**Defect formation energy and maximum gap near the Fermi level, computed for point defects in crystals that contain silicon**

The table below lists defect formation energy and maximum gap near the Fermi level for 12 point defects in crystals that contain silicon, all calculated with LDA in Quantum ESPRESSO 7.5.

| crystal | crystal structure | defect | defect formation energy (eV) | max. gap near the Fermi level (eV) |
|---|---|---|---|---|
| La2Si3O9 | P6_3/m | La vacancy, cell of 27 atoms | 15.778 | 4.4 |
| Si3N4 | P6_3/m | Li interstitial, cell of 29 atoms | 1.905 | 4.3 |
| ZrSi5N8 | I-4 | Si vacancy (site 2 of 2), cell of 27 atoms | 8.432 | 2.3 |
| YScSi2O7 | C2 | Si vacancy, cell of 32 atoms | 14.032 | 2.2 |
| Mg2SiGeN4 | Pc | N vacancy (site 4 of 4), cell of 31 atoms | 4.658 | 2.0 |
| Si4SnC5 | Cm | C-on-Si antisite (site 1 of 4), cell of 30 atoms | 3.976 | 1.0 |
| SiGe3Se4S4 | P1 | Ge vacancy (site 2 of 3), cell of 35 atoms | 2.757 | 0.9 |
| ZnSiN2 | P3m1 | Si interstitial, cell of 37 atoms | 3.705 | 0.8 |
| SiC | zinc blende | Si-on-C antisite, cell of 54 atoms | 3.748 | 0.6 |
| Sr4SiIBr3 | P-43m | Br-on-Si antisite, cell of 36 atoms | -2.749 | 0.3 |
| NiSi3P4 | I-42m | Li interstitial, cell of 33 atoms | 0.204 | 0.3 |
| SiGe4 | C2/m | H interstitial, cell of 31 atoms | 1.129 | 0.2 |

The defect formation energy ranges from -2.749 eV for the Br-on-Si antisite in Sr4SiIBr3 to 15.778 eV for the La vacancy in La2Si3O9. Crystals with a higher defect formation energy tend to have a larger maximum gap near the Fermi level as well. Compared with the Li interstitial in Si3N4, the C-on-Si antisite in Si4SnC5 has a higher defect formation energy, 3.976 eV against 1.905 eV. Even so, its maximum gap near the Fermi level of 1.0 eV is smaller than that of the Li interstitial in Si3N4, 4.3 eV. All defects here are neutral. Their energies refer to atoms exchanged with the pure elements.